# Mean nearest-neighbour distance and surface energy across a set of films that contain vanadium

Listed below are mean nearest-neighbour distance and surface energy of 17 films that contain vanadium. Every value was calculated with SevenNet-l3i5 using SevenNet 0.13.0.

```
crystal	crystal structure	film	mean nearest-neighbour distance (Å)	surface energy (J/m²)
NbVO5(010)	Cm	3.7 Å	1.7685	0.456
TiVO4(100)	P-42_1m	9.1 Å	1.8370	0.657
VO2(001)	rutile	4.3 Å	1.8383	1.490
TaVO4(100)	I-4m2	5.8 Å	1.9190	0.934
TiVC2(10-10)	R-3m	5.2 Å	1.9632	3.416
VC(001)	rock salt	16.6 Å	1.9749	1.477
TaVN2(100)	Imm2	5.7 Å	2.0135	2.536
TaVC2(110)	P4/mmm	6.5 Å	2.0929	1.773
ScV2BrN2(11-20)	P-6m2	9.4 Å	2.0960	0.212
Mg4VO5(001)	I4/m	4.2 Å	2.1146	0.830
V4GaS8(001)	F-43m	9.7 Å	2.2933	0.280
V2Mn(0001)	CdI2 type	5.2 Å	2.3406	3.099
V2FeRu(110)	P4/mmm	4.1 Å	2.4508	1.934
VSbSe4(110)	Imma	7.7 Å	2.4738	0.038
VNi2(001)	Immm	11.3 Å	2.4815	2.617
VSi2(0001)	P6_422	4.2 Å	2.5473	1.853
VAu4(110)	I4/m	9.2 Å	2.7656	0.819
```

With 3.416 J/m², TiVC2(10-10) has the highest surface energy in the table, while VSbSe4(110) has the lowest, 0.038 J/m². Across the table, the mean nearest-neighbour distance and the surface energy vary without a clear connection.